# Densities of states near the Fermi level calculated for crystals that contain gallium

We calculated the densities of states near the Fermi level of 8 crystals that contain gallium with PBEsol in Quantum ESPRESSO. The table gives the values. The mean atomic mass was derived from the formula of each crystal rather than calculated.

```
crystal,structure,mean atomic mass (u),DOS within 0.2 eV of the Fermi level (states/eV per atom)
AlGa3SbN3,Pmm2,50,0.210
Ga3AsN2,Imm2,52,0.056
Ga2Sb3P5,R3m,66,0.280
AlGa3Sb2As2,P3m1,79,0.032
LaGa3Cu,I4mm,82,0.303
AlGaInSb3,I4mm,96,0.477
GaCu2Ir,Heusler,97,0.449
GaIn2Te2Se,P3m1,106,0.387
```

The highest density of states near the Fermi level in the table was found for AlGaInSb3 (0.477 states/eV per atom), the lowest density of states near the Fermi level for AlGa3Sb2As2 (0.032 states/eV per atom). A higher density of states near the Fermi level tended to go with a higher mean atomic mass in this set. Comparing AlGa3SbN3 with AlGa3Sb2As2 went against the tendency: the density of states near the Fermi level of AlGa3SbN3 was higher (0.210 states/eV per atom against 0.032 states/eV per atom), yet its mean atomic mass was lower (50 u against 79 u).